The table lists the Fermi velocity and formation energy of 6 crystals that contain scandium, calculated with rSCAN in VASP. The mean atomic mass follows from the formula alone and was not calculated.

\begin{tabular}{lrrrr}
\hline
crystal & structure & mean Fermi velocity (×10⁵ m/s) & formation energy (eV/atom) & mean atomic mass (u) \\
\hline
ScTa & P-3m1 & 2.280 & 0.219 & 113.0 \\
ScBN2 & P4/mmm & 4.605 & -0.031 & 20.9 \\
MgScCu2 & Heusler & 5.387 & -0.205 & 49.1 \\
MgScAg2 & Heusler & 5.551 & -0.278 & 71.3 \\
MgScZn2 & Heusler & 7.589 & -0.336 & 50.0 \\
MgScAu2 & Heusler & 7.709 & -0.788 & 115.8 \\
\hline
\end{tabular}

- The highest Fermi velocity belongs to MgScAu2 at 7.709 ×10⁵ m/s, the lowest Fermi velocity to ScTa at 2.280 ×10⁵ m/s.
- The order by Fermi velocity is the exact reverse of the order by formation energy.
- Similar Fermi velocity does not mean similar formation energy: MgScZn2 and MgScAu2 have 7.589 ×10⁵ m/s and 7.709 ×10⁵ m/s, but −0.336 eV/atom and −0.788 eV/atom.